Table of maximum atomic spin moment and band gap for crystals that contain manganese

The table holds calculated maximum atomic spin moment and band gap. It covers 17 crystals that contain manganese. The calculations used LDA+U in SIESTA. The crystal structures were relaxed beforehand with a different method, PBEsol. The mass column needs no calculation. The formula fixes it.

| crystal | structure | mean atomic mass (u) | max. spin moment of an atom (μB) | band gap (eV) |
|---|---|---|---|---|
| Ca2TiMnO6 | P4/mmm | 27.90 | 2.752 | 0.2 |
| BaMnO3 | R-3m | 48.05 | 2.954 | 1.2 |
| MnNi3F8 | P2/m | 31.92 | 4.627 | 2.8 |
| NaMnF3 | cubic perovskite | 26.98 | 4.597 | 2.4 |
| VMnPb3O8 | R3m | 65.81 | 1.859 | 1.2 |
| Ba3VMnO8 | R3m | 49.68 | 1.823 | 1.8 |
| VMnCuO4 | Cmcm | 33.35 | 4.465 | 1.1 |
| MnCuO2 | P-1 | 37.62 | 3.735 | 1.0 |
| MnNiF4 | Cmmm | 31.60 | 4.624 | 2.5 |
| Li2MnO2F | Cc | 19.97 | 3.727 | 0.8 |
| BaMnO3 | P6_3cm | 48.05 | 2.962 | 1.5 |
| RbMnF3 | cubic perovskite | 39.48 | 4.632 | 4.1 |
| Sr2TiMnO6 | P4/mmm | 37.40 | 2.790 | 0.0 |
| MnSO4 | Cmcm | 25.17 | 4.649 | 3.6 |
| MnCO3 | R-3c | 22.99 | 4.609 | 3.6 |
| LiMnF3 | cubic perovskite | 23.77 | 4.587 | 2.3 |
| BaMnO3 | P6_3mc | 48.05 | 2.952 | 1.4 |

The maximum atomic spin moment and the band gap tend to rise together. A larger maximum atomic spin moment usually comes with a larger band gap. Not every pair fits. For Li2MnO2F the maximum atomic spin moment is 3.727 μB and the band gap is 0.8 eV. For Ba3VMnO8 they are 1.823 μB and 1.8 eV. The band gap of Li2MnO2F is smaller, although its maximum atomic spin moment is larger. The band gap ranges from 0.0 eV for Sr2TiMnO6 to 4.1 eV for RbMnF3. RbMnF3 and LiMnF3 have nearly the same maximum atomic spin moment: 4.632 μB and 4.587 μB. Their band gap differs clearly: 4.1 eV and 2.3 eV. Split the table. The 12 crystals that contain oxygen average 1.4 eV in band gap. The others average 2.8 eV.